Comparing crystals that contain cerium by band gap and volume per atom

Here we look at 9 crystals that contain cerium. For each one, the table gives the band gap and volume per atom as calculated with r2SCAN using VASP 6.6.1.

| crystal | structure | band gap (eV) | volume per atom (Å³) |
|---|---|---|---|
| CeHfO4 | P4/mmm | 2.135 | 11.960 |
| CeCO | C2/m | 0.000 | 14.844 |
| CeCu2Si2 | I4/mmm | 0.000 | 16.119 |
| Ba2CeSnO6 | P4/mmm | 2.405 | 15.847 |
| CeB6 | Pm-3m | 0.000 | 9.973 |
| CeZr3 | Cu3Au type | 0.000 | 24.372 |
| BaCeO3 | Pnma | 2.462 | 17.122 |
| SrCeO3 | P3m1 | 2.182 | 15.368 |
| CeO2 | fluorite | 2.159 | 13.383 |

A first guess might be that band gap and volume per atom go together, but in this table they show no clear relation. Here is another way to group the data. Taking only the 6 crystals that contain oxygen, the mean band gap is 1.890 eV. All the others give 0.000 eV.